Using PET-MAD-S 1.6+D3(BJ) as implemented in UPET, we computed the lattice parameter a and density of 8 crystals with the rock-salt structure. The table below summarizes these values. No calculation is needed for the mean atomic mass, which follows from the formula of each crystal.

<table>
<tr><th>crystal</th><th>a (Å)</th><th>mean atomic mass (u)</th><th>density (g/cm³)</th></tr>
<tr><td>NaCl</td><td>5.551</td><td>29.2</td><td>2.27</td></tr>
<tr><td>CsI</td><td>7.686</td><td>129.9</td><td>3.80</td></tr>
<tr><td>CaO</td><td>4.776</td><td>28.0</td><td>3.42</td></tr>
<tr><td>MgO</td><td>4.182</td><td>20.2</td><td>3.66</td></tr>
<tr><td>MgS</td><td>5.175</td><td>28.2</td><td>2.70</td></tr>
<tr><td>LiH</td><td>3.940</td><td>4.0</td><td>0.86</td></tr>
<tr><td>SrO</td><td>5.144</td><td>51.8</td><td>5.06</td></tr>
<tr><td>BaO</td><td>5.520</td><td>76.7</td><td>6.06</td></tr>
</table>

Crystals with a higher mean atomic mass tend to have a larger lattice parameter a as well. An exception is SrO: its mean atomic mass is higher than that of NaCl (51.8 u against 29.2 u), yet its lattice parameter a is smaller (5.144 Å against 5.551 Å).